Calculations were carried out with UPET 0.3.1 at the PET-MAD-S 1.6 level for 18 crystals that contain calcium. The mean nearest-neighbour distance and density obtained are listed below. The mean atomic mass is not a result of the calculations but follows directly from the chemical formula.

| crystal | mean atomic mass (u) | mean nearest-neighbour distance (Å) | density (g/cm³) |
|---|---|---|---|
| CaC2 (I4/mmm) | 21 | 1.695 | 2.2 |
| Ca3MgF8 (Pm-3m) | 25 | 2.248 | 3.3 |
| CaTiO3 (I4/mcm) | 27 | 2.041 | 4.0 |
| CaTiO3 (Amm2) | 27 | 1.968 | 3.9 |
| CaP2C (R-3m) | 29 | 1.964 | 1.8 |
| CaSeO4 (I4_1/a) | 31 | 1.782 | 4.1 |
| SrCaTi2O6 (Cmcm) | 32 | 2.062 | 4.6 |
| Ca3SiO (Pm-3m) | 33 | 2.540 | 2.6 |
| CaGeN2 (I-42d) | 35 | 2.005 | 4.4 |
| BaCaTi2O6 (I-42m) | 37 | 2.099 | 5.1 |
| CaCl2 (Pnma) | 37 | 2.827 | 2.7 |
| Ca2SnO4 (Pbam) | 38 | 2.155 | 4.8 |
| CaAl2Ge2 (P-3m1) | 48 | 2.637 | 3.7 |
| CaGa2P2 (R-3m) | 48 | 2.526 | 3.8 |
| Ca2AsI (R-3m) | 70 | 3.040 | 3.8 |
| CaPd2Ge2 (I4/mmm) | 80 | 2.663 | 7.0 |
| CaLa (P4/nmm) | 89 | 3.684 | 3.8 |
| CaHg2 (P6/mmm) | 147 | 3.031 | 9.6 |

The largest mean nearest-neighbour distance in the table is found for CaLa (3.684 Å), and the smallest for CaC2 (1.695 Å). A tendency is observed for the mean atomic mass to be higher where the mean nearest-neighbour distance is larger.

A departure from this tendency is seen for Ca3MgF8 and CaGeN2. Although the mean nearest-neighbour distance of Ca3MgF8 (2.248 Å) is larger than that of CaGeN2 (2.005 Å), its mean atomic mass is lower, at 25 u against 35 u. For Ca2AsI and CaHg2, the mean nearest-neighbour distance is nearly identical (3.040 Å and 3.031 Å), but the mean atomic mass differs markedly (70 u and 147 u).